Table of density of states near the Fermi level and mean nearest-neighbour distance for crystals of four elements

The table lists the density of states near the Fermi level and mean nearest-neighbour distance of 11 crystals of four elements, calculated with PBE in the unnamed plane-wave code.

| crystal | DOS within 0.2 eV of the Fermi level (states/eV per atom) | mean nearest-neighbour distance (Å) |
|---|---|---|
| Ti2NbRu4Mo (Pmmm) | 0.9 | 2.66 |
| YbWSnO6 (P4mm) | 0.7 | 2.01 |
| ZrNb2V2N5 (Imm2) | 0.6 | 2.11 |
| CuAuSn4Bi4 (C2) | 0.5 | 2.89 |
| Ti4WCN4 (Imm2) | 0.5 | 2.13 |
| Zr2VCoH6 (Amm2) | 0.4 | 1.79 |
| Mg6Zn2PN (P4/mmm) | 0.4 | 2.41 |
| Sc6In2CN (Fm-3m) | 0.4 | 2.44 |
| Mg2HgGeO4 (R3m) | 0.2 | 2.09 |
| CdCuPb2O4 (P4/mmm) | 0.1 | 2.12 |
| TiSnPb2S6 (Pmm2) | 0.1 | 2.47 |

Across these crystals, density of states near the Fermi level and mean nearest-neighbour distance vary without a clear connection. The mean nearest-neighbour distance ranges from 1.79 Å for Zr2VCoH6 to 2.89 Å for CuAuSn4Bi4.